I calculated the formation energy, volume per atom, minimum optical phonon frequency and elastic constant C11 of 6 crystals of the Cu3Au type with r2SCAN, using GPAW, and the values are collected in the table below.

| crystal | formation energy (eV/atom) | volume per atom (Å³) | min. optical phonon at Γ (cm⁻¹) | C11 (GPa) |
|---|---|---|---|---|
| YPb3 | -0.4028 | 28.6 | 63.27 | 60 |
| YSn3 | -0.4066 | 25.9 | 62.31 | 78 |
| YIn3 | -0.5537 | 24.4 | 92.46 | 100 |
| Zn3Sn | 0.1976 | 17.6 | 17.53 | 110 |
| YGa3 | -0.5680 | 19.1 | 88.17 | 134 |
| TaIr3 | -0.7315 | 14.9 | 122.75 | 561 |

I see a general trend: a larger volume per atom usually comes with a lower elastic constant C11. YGa3 and Zn3Sn don't fit the trend. Although YGa3 has the larger volume per atom (19.1 Å³ versus 17.6 Å³), its elastic constant C11 is higher: 134 GPa against 110 GPa.